### Exercise: comparing shear modulus, mean nearest-neighbour distance and longitudinal speed of sound across crystals of space group I-42d that contain selenium

Here are 8 crystals of space group I-42d that contain selenium together with their shear modulus, mean nearest-neighbour distance and longitudinal speed of sound. These values are calculated, not measured: the method is r2SCAN, and the program is GPAW.

| crystal | shear modulus (GPa) | mean nearest-neighbour distance (Å) | longitudinal speed of sound (km/s) |
|---|---|---|---|
| SiSe2 | 17.38 | 2.292 | 3.5 |
| GeSe2 | 13.33 | 2.371 | 2.9 |
| Ga2SiSe | 37.45 | 2.435 | 5.1 |
| Ga2GeSe | 35.64 | 2.458 | 4.6 |
| GaAgSe2 | 15.31 | 2.482 | 3.8 |
| ZnCdSe2 | 21.81 | 2.503 | 4.0 |
| NaAlSe2 | 10.85 | 2.519 | 3.8 |
| NaGaSe2 | 8.85 | 2.534 | 3.3 |

The longitudinal speed of sound ranges from 2.9 km/s for GeSe2 up to 5.1 km/s for Ga2SiSe. Now compare shear modulus with longitudinal speed of sound. On the whole, the crystals with a higher shear modulus are also the ones whose longitudinal speed of sound is higher. A departure from this is found for SiSe2 and NaAlSe2. Although the shear modulus of SiSe2 is higher (17.38 GPa versus 10.85 GPa), its longitudinal speed of sound is lower (3.5 km/s versus 3.8 km/s).